## Crystals that contain potassium compared by volume per atom and formation energy

The rows hold 10 crystals that contain potassium. Their volume per atom and formation energy are calculated values, obtained with PET-OMAD-S in UPET 0.3.1. Mean atomic mass comes from the formula alone, not from the calculations.

```
crystal,structure,volume per atom (Å³),mean atomic mass (u),formation energy (eV/atom)
KC8,Fddd,12.431,15,-0.070
KZn4As3,P4/mmm,21.107,66,-0.262
K2Be2SbAs,P-6m2,24.601,49,-0.283
CsKAgSbCl6,F-43m,29.201,61,-1.290
KS,P-62m,29.619,36,-0.964
KS,rock salt,31.386,36,-0.278
KBiTe2,R-3m,36.156,126,-0.592
KLaSn2Te6,P4/mmm,36.639,118,-0.492
Cs3KBr4,Pm-3m,44.235,95,-1.859
CsKICl,P4/mmm,44.955,84,-1.730
```

No crystal in the table exceeds KC8 in formation energy, at -0.070 eV/atom. None falls below Cs3KBr4, at -1.859 eV/atom. Where the volume per atom is larger, the formation energy is mostly lower. KLaSn2Te6 and CsKAgSbCl6 go against this. KLaSn2Te6 has the larger volume per atom (36.639 Å³ against 29.201 Å³) but the higher formation energy (-0.492 eV/atom against -1.290 eV/atom). The mean formation energy is -1.626 eV/atom for the 3 crystals that contain caesium, and -0.420 eV/atom for the rest.